## Band gap, effective hole mass and effective electron mass for a set of crystals that contain sulfur

This table holds the band gap, effective hole mass and effective electron mass of 7 crystals that contain sulfur. All values were computed in VASP at the TPSS level. These values rest on structures relaxed earlier with PBEsol.

```
crystal          band gap (eV)  hole mass (mₑ)  electron mass (mₑ)
Cd5Te4S (R3m)             0.56           0.193                0.09
Cd10Te8SeS (Pm)           0.60           0.190                0.09
Cd3SeS2 (Cm)              1.14           0.326                0.12
NaLiS2 (P-6m2)            1.38           1.480                0.58
CdZnS2 (P3m1)             1.64           0.442                0.16
K5PS4Cl2 (Amm2)           3.09           2.670                1.40
GeSO3 (P2_1/m)            3.36           1.549                0.75
```

The largest band gap in the set belongs to GeSO3 at 3.36 eV, the smallest to Cd5Te4S at 0.56 eV. As a tendency, the crystals with the larger effective electron masses are also those with the larger band gaps, with some exceptions. One case against the tendency: NaLiS2 has an effective electron mass of 0.58 mₑ and CdZnS2 one of 0.16 mₑ, but the band gap of NaLiS2 (1.38 eV) is smaller than that of CdZnS2 (1.64 eV).